# A table of crystals of space group P6_3/mmc that contain tin and their minimum optical phonon frequency, maximum zone-centre phonon frequency without LO shift, density of states near the Fermi level and formation energy

The table lists 6 crystals of space group P6_3/mmc that contain tin. For each one it gives the minimum optical phonon frequency, maximum zone-centre phonon frequency without LO shift, density of states near the Fermi level and formation energy. All values were calculated with r2SCAN in the unnamed plane-wave code.

```
crystal	min. optical phonon at Γ (cm⁻¹)	max. phonon at Γ, no LO shift (cm⁻¹)	DOS within 0.2 eV of the Fermi level (states/eV per atom)	formation energy (eV/atom)
MnNiSn	82.89	247.41	0.565	-0.177
Nb2SnC	75.68	621.97	0.414	-0.516
La2Sn	-54.96	129.41	1.630	-0.695
Ti2SnC	70.54	608.92	0.435	-0.835
Hf2SnC	53.45	582.24	0.350	-0.861
TaSnS2	18.31	389.09	0.301	-0.960
```

Crystals with a higher density of states near the Fermi level mostly have a higher formation energy as well. The rule is not strict, though. La2Sn and MnNiSn go against the trend. The density of states near the Fermi level is 1.630 states/eV per atom for La2Sn and 0.565 states/eV per atom for MnNiSn. But the formation energy is -0.695 eV/atom for La2Sn and -0.177 eV/atom for MnNiSn, so it is lower for La2Sn. The formation energy ranges from -0.960 eV/atom for TaSnS2 up to -0.177 eV/atom for MnNiSn. A minus sign in this table has a special meaning. It marks an imaginary phonon frequency. Such a frequency tells us the structure cannot stay stable as it is.